### Electron affinity, minimum direct gap and ionisation energy of films that contain aluminium

Calculations with PBE0@PBE in GPAW provide the electron affinity, minimum direct gap and ionisation energy of the 8 films that contain aluminium compiled below. The calculations used structures previously relaxed with r2SCAN.

```
crystal           crystal structure    film  electron affinity (eV)  minimum direct gap (eV)  ionisation energy (eV)
Li5AlO4(010)                   Pmmn   6.4 Å                     1.2                     5.28                    6.46
Al2Si2O7(001)                  C2/c   4.4 Å                     1.6                     6.27                    7.92
Al2BAsP2(100)                  Imm2   3.7 Å                     3.2                     3.51                    6.57
Al4SbAs2P(11-20)               P3m1  10.2 Å                     3.3                     2.52                    5.66
AlGaInAs3(010)                 Imm2  10.3 Å                     3.6                     2.35                    5.69
AlAs(110)               zinc blende   8.0 Å                     3.7                     3.02                    6.15
InAlSb2(11-20)                 P3m1   6.7 Å                     3.9                     2.19                    5.64
Al2InBP4(11-20)                P3m1   5.6 Å                     4.2                     1.89                    5.92
```

The data show a tendency for the minimum direct gap to be smaller in crystals whose electron affinity is larger. Al2Si2O7(001) and Li5AlO4(010) run counter to this trend. The electron affinity is 1.6 eV for Al2Si2O7(001) and 1.2 eV for Li5AlO4(010), whereas the minimum direct gap is 6.27 eV and 5.28 eV, so that the minimum direct gap of Al2Si2O7(001) is larger despite its larger electron affinity.